For 7 crystals of space group Pm-3m that contain bromine we ran r2SCAN calculations in GPAW. The table shows the resulting formation energy and lattice parameter a.

| crystal | formation energy (eV/atom) | a (Å) |
|---|---|---|
| Sr3AsBr3 | −2.196 | 6.2572 |
| Ca3AsBr3 | −2.128 | 5.9279 |
| Na3LiBr4 | −1.871 | 5.8598 |
| Na4Br3F | −2.025 | 5.7423 |
| CuAg3Br4 | −0.448 | 5.7090 |
| NaLi3Br4 | −1.831 | 5.6367 |
| Cu3AgBr4 | −0.310 | 5.4993 |

Crystals with a higher formation energy tend to have a smaller lattice parameter a, though not in every case. Compare Na3LiBr4 with Na4Br3F: Na3LiBr4 has a higher formation energy (−1.871 eV/atom versus −2.025 eV/atom), and still its lattice parameter a of 5.8598 Å is larger than the 5.7423 Å of Na4Br3F. Among these crystals, Cu3AgBr4 has the highest formation energy (−0.310 eV/atom) and Sr3AsBr3 the lowest (−2.196 eV/atom).